Ionisation energy and electron affinity of films that contain oxygen

Calculated values of the ionisation energy and electron affinity for 12 films that contain oxygen are collected in the table. The calculations used PBEsol in CP2K. The crystal structures were relaxed beforehand with r2SCAN, a different method from the one used for these values.

```json
[
  {"crystal": "BaSrO2(11-20)", "crystal structure": "P-6m2", "film": "7.3 Å", "ionisation energy (eV)": 1.982, "electron affinity (eV)": 0.81},
  {"crystal": "Bi2TeO2(101)", "crystal structure": "I4/mmm", "film": "11.4 Å", "ionisation energy (eV)": 3.990, "electron affinity (eV)": 3.44},
  {"crystal": "BaO2(001)", "crystal structure": "I4/mmm", "film": "13.5 Å", "ionisation energy (eV)": 4.400, "electron affinity (eV)": 2.23},
  {"crystal": "Ag2O(111)", "crystal structure": "Pn-3m", "film": "8.1 Å", "ionisation energy (eV)": 5.208, "electron affinity (eV)": 4.72},
  {"crystal": "Li2SiO3(110)", "crystal structure": "Cmc2_1", "film": "14.0 Å", "ionisation energy (eV)": 5.750, "electron affinity (eV)": 1.42},
  {"crystal": "LiGaPb2O6(10-10)", "crystal structure": "P-31m", "film": "9.3 Å", "ionisation energy (eV)": 6.141, "electron affinity (eV)": 5.70},
  {"crystal": "MgZn2O3(010)", "crystal structure": "Imm2", "film": "19.4 Å", "ionisation energy (eV)": 6.249, "electron affinity (eV)": 4.85},
  {"crystal": "MgHfIn2O6(11-20)", "crystal structure": "P-3m1", "film": "3.5 Å", "ionisation energy (eV)": 6.273, "electron affinity (eV)": 4.20},
  {"crystal": "KClO3(010)", "crystal structure": "P2_1/m", "film": "8.4 Å", "ionisation energy (eV)": 6.592, "electron affinity (eV)": 1.52},
  {"crystal": "HfGeO4(010)", "crystal structure": "Cmmm", "film": "9.9 Å", "ionisation energy (eV)": 6.924, "electron affinity (eV)": 5.98},
  {"crystal": "NbVO5(010)", "crystal structure": "Cm", "film": "7.4 Å", "ionisation energy (eV)": 7.170, "electron affinity (eV)": 5.20},
  {"crystal": "MgBi2O6(100)", "crystal structure": "P4_2/mnm", "film": "4.9 Å", "ionisation energy (eV)": 7.801, "electron affinity (eV)": 7.09}
]
```

In most cases, a crystal with a larger electron affinity also has a higher ionisation energy. The tendency does not hold for Ag2O(111) and KClO3(010): Ag2O(111) has the larger electron affinity, 4.72 eV against 1.52 eV, but a lower ionisation energy, 5.208 eV against 6.592 eV. A mean ionisation energy of 6.774 eV is found for the 3 crystals that contain magnesium, and one of 5.351 eV for the others.